Below are 12 crystals of space group Pm with their mean nearest-neighbour distance and density. The values come from calculations with PBEsol, run in Quantum ESPRESSO 7.5. The mean atomic mass comes from the formula, not from the calculations.

```
crystal     mean atomic mass (u)  mean nearest-neighbour distance (Å)  density (g/cm³)
ZrSi2N4                     29.1                                1.791            3.981
NaAuH2S2                    47.7                                1.765            4.736
Si3Ge3Sb8                   91.2                                2.648            4.747
Ga4AsPN2                    51.6                                2.068            5.437
Ag2TeH2O                    60.2                                1.618            5.963
TaNb3P3N                    70.8                                2.395            8.207
Ni2PdPtSi4                  66.4                                2.320            8.329
Ti4IrW3Si8                  72.5                                2.482            8.539
FeCo2PtB4                   51.5                                1.966           10.321
ZrPt3Si3Ge                 104.2                                2.480           10.976
Hf3IrSi4                   105.0                                2.539           10.987
Ta3NbC2                    110.0                                2.177           13.360
```

The mean nearest-neighbour distance is largest for Si3Ge3Sb8 (2.648 Å) and smallest for Ag2TeH2O (1.618 Å). The mean nearest-neighbour distance and the mean atomic mass tend to rise together. A larger mean nearest-neighbour distance mostly goes with a higher mean atomic mass. The tendency does not hold for Ti4IrW3Si8 and Ta3NbC2. The mean nearest-neighbour distance of Ti4IrW3Si8 is larger (2.482 Å, against 2.177 Å for Ta3NbC2). Its mean atomic mass is lower (72.5 u, against 110.0 u).